# Summary: density and mean nearest-neighbour distance of crystals that contain copper

For 9 crystals that contain copper I computed the density and mean nearest-neighbour distance with PBEsol in GPAW 26.7.0. The table gives the results.

```
crystal              density (g/cm³)  mean nearest-neighbour distance (Å)
Zr3CuPd3Si2 (P-62m)             8.19                               2.5568
LuYCuOs (F-43m)                11.44                               2.9003
Al4CuRu (P2_1/m)                4.70                               2.4877
CoCuAgIr (P3m1)                13.10                               2.5928
Mg2CdCu3As4 (P-42m)             5.43                               2.4982
CuBr (rock salt)                6.46                               2.6411
CaCu5 (P6/mmm)                  6.75                               2.5448
AlCoCu (Pmmm)                   5.82                               2.3789
CuPd2Sn (Heusler)              10.84                               2.6989
```

At the top of the range in mean nearest-neighbour distance is LuYCuOs with 2.9003 Å, at the bottom AlCoCu with 2.3789 Å. As a tendency, I see a higher density in the crystals whose mean nearest-neighbour distance is larger. Compared with Zr3CuPd3Si2, CuBr has a larger mean nearest-neighbour distance (2.6411 Å against 2.5568 Å) and still a density that is lower (6.46 g/cm³ against 8.19 g/cm³).